**Computed minimum direct gap, electron affinity and ionisation energy for films that contain magnesium**

The table lists minimum direct gap, electron affinity and ionisation energy for 14 films that contain magnesium, all computed with LDA in SIESTA 5.4.2. Geometries come from an earlier relaxation with PBE.

| crystal | crystal structure | film | minimum direct gap (eV) | electron affinity (eV) | ionisation energy (eV) |
|---|---|---|---|---|---|
| MgHf2IN3(110) | P4/mmm | 4.5 Å | 0.9 | 3.92 | 4.82 |
| BaMg2Sb2(10-11) | P-3m1 | 7.4 Å | 1.1 | 3.43 | 4.43 |
| Mg7Zn2O9(110) | – | 14 Å, Zn at the surface | 1.3 | 4.29 | 5.48 |
| MgGeN2(100) | Pna2_1 | 11.1 Å | 1.3 | 3.70 | 4.93 |
| MgCd3HgTe5(100) | Imm2 | 7.0 Å | 1.4 | 3.96 | 5.35 |
| Mg3PN(100) | Pnma | 5.9 Å | 1.5 | 2.45 | 3.88 |
| MgCdTe2(11-20) | P3m1 | 9.3 Å | 2.0 | 3.78 | 5.78 |
| MgZnO2(11-20) | P3m1 | 9.9 Å | 2.1 | 3.88 | 5.97 |
| Mg3Se2S(11-20) | P3m1 | 8.3 Å | 2.8 | 3.60 | 6.37 |
| MgO(10-10) | wurtzite | 11.5 Å | 2.9 | 2.77 | 5.51 |
| Mg3ZnO4(100) | I4/mmm | 10.7 Å | 3.0 | 2.54 | 5.00 |
| MgZn4S5(11-20) | R3m | 3.9 Å | 3.2 | 3.10 | 6.26 |
| MgSiN2(010) | Pna2_1 | 16.2 Å | 3.3 | 2.54 | 5.61 |
| SrMgF4(010) | Cmc2_1 | 7.4 Å | 6.2 | 1.86 | 8.11 |

The minimum direct gap ranges from 0.9 eV for MgHf2IN3(110) to 6.2 eV for SrMgF4(010). Where the minimum direct gap is larger, the ionisation energy is mostly higher as well. One exception is Mg3ZnO4(100). Its minimum direct gap is larger than that of MgCdTe2(11-20) (3.0 eV vs 2.0 eV), but its ionisation energy is lower (5.00 eV vs 5.78 eV).